# Crystals that contain caesium: band gaps

Calculated values, GLLB-SC in GPAW: band gaps for 11 crystals that contain caesium, one row per crystal. The crystal structures had been relaxed with PBE before these calculations. The mean atomic mass is fixed by the formula, so it is not part of the calculated results.

| crystal | band gap (eV) | mean atomic mass (u) |
|---|---|---|
| CsPbI3 (I4/mcm) | 2.76 | 144.16 |
| Cs2SnPbBr6 (P4/mmm) | 2.05 | 107.12 |
| Cs2InCuBr6 (I4/mmm) | 1.70 | 92.36 |
| CsHgF3 (cubic perovskite) | 2.62 | 78.10 |
| CsBSe3 (P2_1/c) | 3.05 | 76.13 |
| CsRbPtCl6 (F-43m) | 3.53 | 69.57 |
| Cs3Sb2Cl9 (P321) | 3.76 | 68.66 |
| CsSnF3 (cubic perovskite) | 3.59 | 61.72 |
| CsCdF3 (cubic perovskite) | 6.30 | 60.46 |
| Cs2Al2SO3 (R-3m) | 6.59 | 49.98 |
| CsRbLi4Cl6 (C2/m) | 9.21 | 38.24 |

- The mean atomic mass and the band gap tend to move in opposite directions in this table, although a few rows break the pattern.
- One exception is CsPbI3: its mean atomic mass is higher than that of Cs2InCuBr6 (144.16 u against 92.36 u), yet its band gap is larger (2.76 eV against 1.70 eV).
- The band gap of CsRbLi4Cl6, 9.21 eV, is the largest band gap here, while that of Cs2InCuBr6, 1.70 eV, is the smallest band gap.